Lattice parameter a, lattice parameter b and formation energy calculated for crystals of space group Fmm2

The following table contains calculated values of lattice parameter a, lattice parameter b and formation energy for 8 crystals of space group Fmm2. The calculations were carried out in the unnamed code with PBEsol. The mean atomic mass in the table is not a result of the calculations. It follows directly from the formula.

| crystal | a (Å) | mean atomic mass (u) | b (Å) | formation energy (eV/atom) |
|---|---|---|---|---|
| CuAg6Pd5Sn4 | 9.2814 | 107.4 | 11.68 | −0.24 |
| Ca2Ti2S5O | 8.3032 | 35.2 | 9.62 | −1.82 |
| Ca2V2S3O3 | 8.0182 | 32.6 | 9.74 | −2.00 |
| Ca2Ti2S3O3 | 8.1645 | 32.0 | 9.85 | −2.38 |
| Ca2Zr2S3O3 | 8.7253 | 40.7 | 10.22 | −2.54 |
| Ca2Hf2S3O3 | 8.7093 | 58.1 | 10.13 | −2.56 |
| Ca2Ti2SO5 | 7.0971 | 28.8 | 8.51 | −2.95 |
| Ba2CaTi4PbO12 | 7.7996 | 45.3 | 11.17 | −3.00 |

Of all crystals in the table, CuAg6Pd5Sn4 has the largest lattice parameter a, 9.2814 Å, while Ca2Ti2SO5 has the smallest lattice parameter a, 7.0971 Å. When the crystals are compared in pairs, the one with the larger lattice parameter a usually also has the higher mean atomic mass. An exception to this tendency is formed by Ca2Ti2S5O and Ba2CaTi4PbO12. The lattice parameter a of Ca2Ti2S5O is larger (8.3032 Å against 7.7996 Å), yet its mean atomic mass (35.2 u) is lower than that of Ba2CaTi4PbO12 (45.3 u). For the 4 crystals that contain titanium, the lattice parameter a averages 7.8411 Å. The remaining crystals average 8.6836 Å. The series Ca2Ti2S3O3 8.1645 Å, Ca2Zr2S3O3 8.7253 Å, Ca2Hf2S3O3 8.7093 Å shows that moving one element down its group of the periodic table does not always shift the lattice parameter a the same way.